We calculated the change in volume per atom, maximum gap near the Fermi level, distance to the site's neighbours and substitution energy for 10 gallium-doped crystals, using r2SCAN+D3(BJ)-ATM in the unnamed plane-wave code, and collected the results in the table that follows.

| crystal | crystal structure | defect | change in volume (%) | max. gap near the Fermi level (eV) | mean distance to neighbours (Å) | substitution energy (eV) |
|---|---|---|---|---|---|---|
| ZnGeO3 | R3c | Ga-doped, cell of 40 atoms | 1.97 | 2.2 | 1.94 | 0.768 |
| SrTiO3 | cubic perovskite | Ga-doped, cell of 40 atoms | 0.01 | 2.3 | 1.97 | 6.075 |
| SiC | P6_3mc | Ga-doped, cell of 32 atoms | 1.21 | 2.3 | 1.99 | 2.614 |
| NbInO4 | P2/c | Ga-doped, cell of 24 atoms | -3.11 | 3.8 | 2.03 | -0.054 |
| Ba2In2O5 | Ima2 | Ga-doped, cell of 36 atoms | -1.92 | 1.5 | 2.13 | -0.157 |
| ZnCu2SiS4 | Pmn2_1 | Ga-doped, cell of 32 atoms | 1.02 | 1.9 | 2.26 | 0.185 |
| In6AsP5 | C222 | Ga-doped, cell of 24 atoms | -1.91 | 1.0 | 2.42 | -0.118 |
| CdSiAs2 | I-42d | Ga-doped, cell of 40 atoms | -0.19 | 1.0 | 2.53 | 0.918 |
| ZnCu2SiSe4 | Pmn2_1 | Ga-doped, cell of 32 atoms | 1.20 | 0.5 | 2.57 | 1.429 |
| Al6InSb7 | R3m | Ga-doped, cell of 56 atoms | -0.73 | 1.2 | 2.64 | -0.120 |

Ga-doped SrTiO3 comes out with the highest substitution energy in the table, 6.075 eV, while Ga-doped Ba2In2O5 has the lowest, -0.157 eV. Looking across the table, a larger change in volume per atom tends to come with a higher substitution energy. An exception is Ga-doped ZnGeO3: its change in volume per atom is larger than that of Ga-doped SrTiO3 (1.97 % against 0.01 %), yet its substitution energy is lower (0.768 eV against 6.075 eV). We see the same kind of exception again with Ga-doped ZnCu2SiS4 and Ga-doped CdSiAs2. Here Ga-doped ZnCu2SiS4 has the larger change in volume per atom, 1.02 % against -0.19 % for Ga-doped CdSiAs2, so you might expect its substitution energy to follow, but the substitution energy of Ga-doped ZnCu2SiS4 is lower, at 0.185 eV compared with 0.918 eV. The energies are for atoms exchanged with the pure elements, and the defects are neutral.